For 10 crystals of three elements, we calculated the shear modulus and density of states near the Fermi level with PBEsol, using VASP. The results are given below. The mean atomic mass is not a calculated result but follows directly from the chemical formula.

| crystal | shear modulus (GPa) | DOS within 0.2 eV of the Fermi level (states/eV per atom) | mean atomic mass (u) |
|---|---|---|---|
| MgHgS2 (P4/mmm) | 31.30 | 0.2 | 72.25 |
| TaWN (P4/nmm) | 189.19 | 0.2 | 126.27 |
| Zn2NiPt (Pmmm) | 71.00 | 0.3 | 96.13 |
| CaIrSi3 (I4mm) | 46.56 | 0.4 | 63.31 |
| ZrPdSi (P-62m) | 82.32 | 0.4 | 75.24 |
| NbAlIr2 (P4/mmm) | 139.16 | 0.5 | 126.08 |
| TaCo2Ir (P4/mmm) | 164.53 | 0.8 | 122.76 |
| NbIrRu2 (P4/mmm) | 167.26 | 0.9 | 121.82 |
| Ti2NbPt (Heusler) | 74.93 | 1.0 | 95.93 |
| CoRu2Sn (Heusler) | 72.83 | 1.6 | 94.95 |

The shear modulus is highest for TaWN (189.19 GPa) and lowest for MgHgS2 (31.30 GPa). Where the shear modulus is higher, the mean atomic mass is usually higher too.

Compared with Zn2NiPt, ZrPdSi has a higher shear modulus (82.32 GPa against 71.00 GPa) but a lower mean atomic mass (75.24 u against 96.13 u), contrary to the trend. The comparison of NbIrRu2 with NbAlIr2 gives another counterexample. Of the two, NbIrRu2 has the higher shear modulus, 167.26 GPa against 139.16 GPa. Its mean atomic mass, however, is lower than that of NbAlIr2, 121.82 u against 126.08 u.